For 16 crystals of space group P-6m2, the minimum optical phonon frequency and longitudinal speed of sound are given in the following table. The values were obtained from calculations with SevenNet-l3i5 in SevenNet 0.13.0.

```
crystal,min. optical phonon at Γ (cm⁻¹),longitudinal speed of sound (km/s)
In2CdSnO6,-131.15,4.78
Co3Cu5,-85.83,5.08
RbIn6Ag4,27.29,2.58
Co5CuRu,30.10,5.60
MgZrInC,33.98,4.28
Ba2Sc2As2C,43.41,4.10
FeNiIr2,51.41,5.24
FeNiPt2,54.19,4.96
Ti2Se2O,56.25,5.34
Ca2Sc2As2C,71.55,5.59
Ti2S2O,71.83,6.62
NbMoN2,113.84,7.13
Mo2AlC,122.23,6.67
TaMoC2,145.61,6.53
ZrHfN2,147.69,6.58
Ti2PBr,170.88,5.87
```

The highest minimum optical phonon frequency in the table is found for Ti2PBr (170.88 cm⁻¹), and the lowest minimum optical phonon frequency for In2CdSnO6 (-131.15 cm⁻¹). When the crystals are compared in pairs, the one with the higher longitudinal speed of sound usually also has the higher minimum optical phonon frequency. An exception to this tendency is formed by Co3Cu5 and Ba2Sc2As2C. The longitudinal speed of sound of Co3Cu5 is higher (5.08 km/s against 4.10 km/s), yet its minimum optical phonon frequency (-85.83 cm⁻¹) is lower than that of Ba2Sc2As2C (43.41 cm⁻¹). The table can be split into the 3 crystals that contain indium and the rest. The mean minimum optical phonon frequency is -23.29 cm⁻¹ for the first group and 76.40 cm⁻¹ for the second.

When the phonon frequencies are read from this table, any negative value is to be understood as an imaginary frequency. A structure with an imaginary frequency is not stable in this form. Calculations of this kind do not show whether all of these crystals can be made. Some of them exist only on paper.